**Results for films that contain arsenic: surface energy, minimum direct gap and electron affinity**

Below are surface energy, minimum direct gap and electron affinity for 7 films that contain arsenic. All numbers come from our own WC calculations in SIESTA.

```json
[
  {"crystal": "AlInAs2(11-20)", "crystal structure": "R3m", "film": "4.2 Å", "surface energy (J/m²)": 0.56, "minimum direct gap (eV)": 1.87, "electron affinity (eV)": 3.6},
  {"crystal": "In3As2N(100)", "crystal structure": "Imm2", "film": "4.0 Å", "surface energy (J/m²)": 0.51, "minimum direct gap (eV)": 1.85, "electron affinity (eV)": 3.6},
  {"crystal": "In2SbAs(11-20)", "crystal structure": "R3m", "film": "4.4 Å", "surface energy (J/m²)": 0.40, "minimum direct gap (eV)": 1.60, "electron affinity (eV)": 3.6},
  {"crystal": "BaAgAs(11-20)", "crystal structure": "P6_3/mmc", "film": "4.6 Å", "surface energy (J/m²)": 0.86, "minimum direct gap (eV)": 0.99, "electron affinity (eV)": 2.2},
  {"crystal": "GaAs(110)", "crystal structure": "zinc blende", "film": "16.1 Å", "surface energy (J/m²)": 0.71, "minimum direct gap (eV)": 0.88, "electron affinity (eV)": 4.0},
  {"crystal": "GaInAsP(11-20)", "crystal structure": "R3m", "film": "6.1 Å", "surface energy (J/m²)": 0.65, "minimum direct gap (eV)": 0.59, "electron affinity (eV)": 4.7},
  {"crystal": "Al3As2P(010)", "crystal structure": "Imm2", "film": "6.0 Å", "surface energy (J/m²)": 0.92, "minimum direct gap (eV)": 0.49, "electron affinity (eV)": 5.0}
]
```

For the minimum direct gap, AlInAs2(11-20) leads the table with 1.87 eV, and Al3As2P(010) comes last with 0.49 eV. We see a general tendency for a larger electron affinity to go with a smaller minimum direct gap. AlInAs2(11-20) and BaAgAs(11-20) do not fit the tendency. With the larger electron affinity (3.6 eV against 2.2 eV), AlInAs2(11-20) still has the larger minimum direct gap (1.87 eV against 0.99 eV). For the 4 entries that contain indium, the mean minimum direct gap comes to 1.48 eV. The other entries give 0.79 eV.